The maximum shift of a host atom, maximum gap near the Fermi level and defect formation energy in the following table were computed in VASP with PBEsol, for 10 point defects in crystals that contain silicon.

```
crystal	crystal structure	defect	max. shift of a host atom (Å)	max. gap near the Fermi level (eV)	defect formation energy (eV)
Zn2SiGeN4	Pc	Si interstitial, cell of 33 atoms	1.69	0.938	5.956
Si4PbC5	I-4	Si interstitial, cell of 31 atoms	0.98	0.312	7.468
KAlSiO4	P6_3	Al vacancy, cell of 41 atoms	0.40	4.200	13.348
Si4SnC5	P3m1	Si-on-C antisite (site 4 of 5), cell of 40 atoms	0.28	0.268	3.574
Si5GeN8	Pm	Si interstitial, cell of 29 atoms	0.27	1.747	5.693
SiC	Cmc2_1	Si interstitial, +2% biaxial strain in the (11-20) plane, cell of 33 atoms	0.20	0.224	8.919
Zn4Si3GeN8	P1	N vacancy (site 2 of 8), cell of 31 atoms	0.17	1.731	4.131
Si2GeN4	Pm	N vacancy (site 4 of 8), cell of 27 atoms	0.15	0.938	2.584
Si2Ge3SnN8	C2	Ge-on-Si antisite, cell of 28 atoms	0.10	1.863	2.465
SiO2	P4_12_12	He interstitial, cell of 25 atoms	0.05	5.723	0.205
```

Of all the crystals here, the Si interstitial in Zn2SiGeN4 has the largest maximum shift of a host atom (1.69 Å), while the He interstitial in SiO2 has the smallest (0.05 Å). Crystals with a larger maximum shift of a host atom mostly have a higher defect formation energy as well. Compare the Si interstitial in Zn2SiGeN4 and the Al vacancy in KAlSiO4: the maximum shift of a host atom is larger for the Si interstitial in Zn2SiGeN4 (1.69 Å, against 0.40 Å), but the defect formation energy is lower (5.956 eV, against 13.348 eV). A further case is the Si-on-C antisite in Si4SnC5 compared with the Si interstitial in SiC. Their maximum shift of a host atom values are 0.28 Å and 0.20 Å, so the larger maximum shift of a host atom belongs to the Si-on-C antisite in Si4SnC5, while their defect formation energy values are 3.574 eV and 8.919 eV, which means the defect formation energy of the Si-on-C antisite in Si4SnC5 is lower. The defects are neutral, and their energies are for atoms exchanged with the pure elements.